## Calculated transverse speed of sound, Poisson's ratio and effective hole mass of crystals that contain phosphorus

Using r2SCAN as implemented in the unnamed plane-wave code, we obtain the transverse speed of sound, Poisson's ratio and effective hole mass of 13 crystals that contain phosphorus, shown in the table.

| crystal | structure | transverse speed of sound (km/s) | Poisson's ratio | hole mass (mₑ) |
|---|---|---|---|---|
| Ga2CuPS2 | I-4m2 | 3.2 | 0.2822 | 0.406 |
| ZnGeSbP | I2_12_12_1 | 2.8 | 0.2443 | 0.100 |
| ZnCdSn2As2P2 | P1 | 2.6 | 0.2762 | 0.149 |
| Al4As3P | Pm | 3.7 | 0.2597 | 0.350 |
| CsCd4P3 | R-3m | 2.1 | 0.2693 | 0.150 |
| ZnGeP2 | I-42d | 3.6 | 0.2309 | 0.209 |
| Ga2AsP | Pmn2_1 | 3.3 | 0.2318 | 0.199 |
| AlTlAsP | Pmm2 | 2.5 | 0.2769 | 0.101 |
| Al2AsP | Pmn2_1 | 4.0 | 0.2563 | 0.457 |
| B6PN5 | Cm | 9.5 | 0.1361 | 0.328 |
| Al5AsP4 | I-4 | 4.4 | 0.2590 | 0.348 |
| HgP4 | P2_1/c | 2.1 | 0.2883 | 0.314 |
| K4CdAsP | R3m | 1.9 | 0.2902 | 2.164 |

The data show a broad trend in which the transverse speed of sound is lower where the Poisson's ratio is higher. Ga2CuPS2 departs from this trend: its Poisson's ratio is higher than that of CsCd4P3 (0.2822 against 0.2693), yet its transverse speed of sound is higher (3.2 km/s against 2.1 km/s). Of all crystals listed, K4CdAsP shows the highest Poisson's ratio, at 0.2902, while B6PN5 shows the lowest, at 0.1361.